# A table of maximum atomic spin moment and maximum gap near the Fermi level for point defects in crystals that contain oxygen

For 11 point defects in crystals that contain oxygen, the maximum atomic spin moment and maximum gap near the Fermi level were calculated with HSE06@PBE using GPAW, and the results are given below. The calculations used crystal structures that had been relaxed beforehand with r2SCAN.

| crystal | crystal structure | defect | max. spin moment of an atom (μB) | max. gap near the Fermi level (eV) |
|---|---|---|---|---|
| CsClO3 | R3m | Te-doped, cell of 35 atoms | 0.14 | 4.70 |
| LaYTa2O8 | C2 | Ta vacancy (site 1 of 2), cell of 23 atoms | 0.27 | 3.42 |
| SnSiO4 | C222_1 | Si vacancy, cell of 23 atoms | 0.69 | 2.38 |
| SiGeN2O | P2_1 | 25% As | 0.31 | 1.93 |
| Cs4AgAu3O4 | Fmm2 | Pb-doped, cell of 36 atoms | 0.14 | 1.69 |
| CsO | Immm | N-doped, cell of 32 atoms | 0.24 | 2.01 |
| YNbO4 | C2/c | 12.5% N | 0.25 | 2.57 |
| NaIO4 | I4_1/a | N-doped, cell of 24 atoms | 0.30 | 2.56 |
| Rb2MoO4 | C2/m | N-doped, cell of 28 atoms | 0.26 | 2.91 |
| ZrHfO4 | Pc | 6.25% N | 0.23 | 3.26 |
| PbSb2S3O3 | Cm | Sn-doped, cell of 27 atoms | 0.23 | 1.46 |

In this table, the maximum gap near the Fermi level and the maximum atomic spin moment show no clear relation. For the 3 crystals that contain caesium, the mean maximum atomic spin moment comes to 0.17 μB. The remaining crystals have a mean of 0.32 μB.